# Calculated electron affinity, ionisation energy and minimum direct gap of films that contain arsenic

In this example we look at 6 films that contain arsenic. For each of them the table gives the electron affinity, ionisation energy and minimum direct gap, all calculated with PBEsol using VASP 6.6.1.

```
crystal,crystal structure,film,electron affinity (eV),ionisation energy (eV),minimum direct gap (eV)
InAs(11-20),wurtzite,12.9 Å,4.274,4.98,0.70
Al2AsP(11-20),R3m,17.8 Å,4.571,5.47,1.36
Al2B3As5(11-20),R3m,7.2 Å,4.560,5.11,0.83
AlGa2Sb2As(11-20),P3m1,8.5 Å,4.096,4.78,0.93
GaIn2SbAs2(010),Cm,8.6 Å,3.880,4.77,0.89
AlInAsP(11-20),R3m,12.2 Å,4.173,5.15,1.28
```

There is a clear trend between the ionisation energy and the electron affinity. On the whole, the crystals with a higher ionisation energy also show a larger electron affinity. Not every pair follows the trend, however. AlInAsP(11-20) has a higher ionisation energy than InAs(11-20), with 5.15 eV compared with 4.98 eV, but its electron affinity of 4.173 eV is smaller than the 4.274 eV of InAs(11-20).